Data on density and mean nearest-neighbour distance for crystals of space group P3m1

Calculations with MACE-MPA-0 in MACE give the density and mean nearest-neighbour distance of 13 crystals of space group P3m1, collected in the table. Mean atomic masses follow from the composition and are not outputs of the calculations.

```
crystal,density (g/cm³),mean atomic mass (u),mean nearest-neighbour distance (Å)
ScAl3Ga2N6,4.149,29.1,1.9412
ZrSn3O8,2.605,47.9,1.9491
ZnCoO2,5.244,39.1,1.9891
GdScO3,6.404,50.0,2.1778
Si7C,2.407,26.1,2.1986
LaLu3O6,9.257,76.0,2.2623
CoNiPdSi6,5.104,43.6,2.3341
AlGa2P3,3.428,43.2,2.3842
AlCo,5.544,43.0,2.4623
Pt5Ru2Si2Ge2,13.238,125.4,2.4981
Y4AlGaAs6,4.075,75.2,2.6651
BaHfS3,5.343,82.4,2.6854
HgCdTe2,6.395,142.1,2.8791
```

At the extremes of mean nearest-neighbour distance lie HgCdTe2, with 2.8791 Å, and ScAl3Ga2N6, with 1.9412 Å. Crystals with a larger mean nearest-neighbour distance tend to have a higher mean atomic mass as well. The trend does not hold for AlCo and GdScO3. Although the mean nearest-neighbour distance of AlCo is larger (2.4623 Å versus 2.1778 Å), its mean atomic mass, 43.0 u, is lower than that of GdScO3, 50.0 u. The comparison of Si7C with ZrSn3O8 shows the same kind of deviation, as Si7C has a larger mean nearest-neighbour distance, 2.1986 Å compared with 1.9491 Å, and nevertheless a lower mean atomic mass, 26.1 u compared with 47.9 u. Although AlCo and Pt5Ru2Si2Ge2 share almost the same mean nearest-neighbour distance (2.4623 Å, 2.4981 Å), their mean atomic masses differ clearly, at 43.0 u and 125.4 u.